# Films with (110) faces compared by work function, surface energy and net spin moment per atom

This table covers 15 films with (110) faces. It shows work function, surface energy and net spin moment per atom. Each value is a PBE result from Quantum ESPRESSO.

```
crystal,crystal structure,film,work function (eV),surface energy (J/m²),net moment per atom (μB)
ZrTi3VN5(110),I4mm,4.3 Å,2.7,1.2,0.1
NiCu(110),C2/m,4.8 Å,4.3,2.1,0.2
MnSb4(110),C2/m,11.8 Å,4.6,0.7,0.6
Fe3C2(110),I4/mmm,8.0 Å,4.9,0.6,0.7
CoNiPt2(110),Pmmm,4.4 Å,5.3,1.7,1.0
MnInNi2(110),Heusler,4.3 Å,4.3,1.3,1.2
MnNiSb(110),half-Heusler,4.2 Å,4.4,1.2,1.3
FeNi2(110),I4/mmm,5.3 Å,4.7,2.3,1.4
MnZn(110),CsCl type,17.0 Å,4.6,1.5,1.6
MnNi2(110),I4/mmm,9.3 Å,4.4,1.9,1.6
Co(110),fcc,7.5 Å,4.4,2.5,1.7
FeNi(110),P4/nmm,3.5 Å,4.5,2.3,1.8
Fe2NiRu(110),P4/mmm,6.3 Å,4.9,2.1,1.9
FeCo4(110),I4/mmm,5.3 Å,4.6,2.5,2.0
Fe2Ni(110),I4/mmm,8.8 Å,4.4,2.3,2.0
```

In most cases, the net spin moment per atom is larger when the surface energy is higher. This is a tendency, not a law. NiCu(110) goes against this. Its surface energy is higher than that of MnNiSb(110), 2.1 J/m² against 1.2 J/m². Yet its net spin moment per atom is smaller: 0.2 μB against 1.3 μB. Another case goes against the trend. Compare ZrTi3VN5(110) with Fe3C2(110). For surface energy, ZrTi3VN5(110) leads with 1.2 J/m², while Fe3C2(110) has 0.6 J/m². For net spin moment per atom, the order does not follow: ZrTi3VN5(110) has 0.1 μB, Fe3C2(110) has 0.7 μB, so the value for ZrTi3VN5(110) is smaller. A mean net spin moment per atom of 1.6 μB holds for the 6 crystals that contain iron. The remaining crystals average 1.0 μB.